## Density of states near the Fermi level, density and mean nearest-neighbour distance of crystals that contain carbon

The following table gives calculated values for the density of states near the Fermi level, density and mean nearest-neighbour distance of 18 crystals that contain carbon. All values come from PBE calculations performed in CP2K.

| crystal | structure | DOS within 0.2 eV of the Fermi level (states/eV per atom) | density (g/cm³) | mean nearest-neighbour distance (Å) |
|---|---|---|---|---|
| Ta3NbC4 | Pmm2 | 0.825 | 12.345 | 2.261 |
| ZrTaC2 | Pmm2 | 0.654 | 9.877 | 2.271 |
| VGaGeC | R3m | 0.638 | 5.409 | 2.115 |
| MgZr4GeC2 | P-6m2 | 0.565 | 5.583 | 2.512 |
| Sc2AlC2 | I4/mmm | 0.525 | 3.400 | 2.080 |
| Ta2VMoC4 | C2/m | 0.372 | 11.103 | 2.161 |
| Ti3CN2 | Immm | 0.366 | 5.187 | 2.131 |
| LaPt2B2C | I4/mmm | 0.361 | 11.377 | 1.969 |
| HfTaWC3 | P3m1 | 0.341 | 14.294 | 2.224 |
| HfSi2C3 | Imm2 | 0.336 | 6.171 | 1.834 |
| Ta3NbCN3 | Cm | 0.326 | 10.765 | 2.012 |
| Ti2InC | P6_3/mmc | 0.317 | 6.080 | 2.356 |
| TiTa3C4 | Cmmm | 0.314 | 12.224 | 2.209 |
| TaNbCN | R3m | 0.283 | 11.278 | 2.185 |
| Nb2WCN2 | P3m1 | 0.182 | 10.497 | 2.201 |
| ZrSi3Ge2C2 | Cm | 0.141 | 4.720 | 2.091 |
| Si2GeC | Cm | 0.120 | 3.841 | 2.039 |
| Si7C | R3m | 0.050 | 2.426 | 2.190 |

At the upper end of the range of mean nearest-neighbour distances stands MgZr4GeC2 with 2.512 Å, and at the lower end HfSi2C3 with 1.834 Å. In these data the density shows no consistent dependence on the mean nearest-neighbour distance. For TiTa3C4 the mean nearest-neighbour distance is 2.209 Å and for Si7C it is 2.190 Å, nearly the same value, but the density is 12.224 g/cm³ for the former and 2.426 g/cm³ for the latter. Calculations of this kind do not show whether all of these crystals can be made, and some of them exist only on paper.